### Crystals that contain phosphorus: formation energy and density

For 10 crystals that contain phosphorus, the table gives the formation energy and density as calculated with LDA in Quantum ESPRESSO 7.5. The column for mean atomic mass comes from the formula alone.

```
crystal	structure	mean atomic mass (u)	formation energy (eV/atom)	density (g/cm³)
In4SbAs2P	R3m	95	-0.143	5.62
GaB2PN2	P3m1	25	-0.609	4.41
TaP	WC type	106	-1.041	11.63
ScAl6Ga3In2P12	P1	42	-0.483	3.35
V6PN2	P-31c	41	-0.872	6.01
ZnSiAsP	R3m	50	-0.177	4.20
Ga5CdP4	R3m	58	-0.220	4.69
Al3In2As3P2	R3m	60	-0.364	4.26
B2PN	R3m	17	-0.455	3.24
Al3B3P2N4	Cm	19	-0.647	2.72
```

For density, the values run between 2.72 g/cm³ for Al3B3P2N4 and 11.63 g/cm³ for TaP. In most cases, a higher density goes together with a higher mean atomic mass. The tendency does not hold for V6PN2 and Al3In2As3P2. With 6.01 g/cm³ against 4.26 g/cm³, V6PN2 has the higher density, yet its mean atomic mass (41 u) is lower than that of Al3In2As3P2 (60 u). With a volume per atom of 23.28 Å³ against 11.19 Å³, Al3In2As3P2 spreads its mass over more space than V6PN2 does. That is why it is less dense even with the heavier atoms. GaB2PN2 and ScAl6Ga3In2P12 likewise go against it. With 4.41 g/cm³, GaB2PN2 has a higher density than ScAl6Ga3In2P12 with 3.35 g/cm³, yet the mean atomic mass of GaB2PN2 (25 u) is lower than that of ScAl6Ga3In2P12 (42 u). ScAl6Ga3In2P12 is less dense than GaB2PN2 even though its atoms are heavier. The reason is that they take up more room: 21.03 Å³ per atom against 9.44 Å³. Compared with measurement, LDA usually gives slightly smaller volumes. The densities are then slightly too high.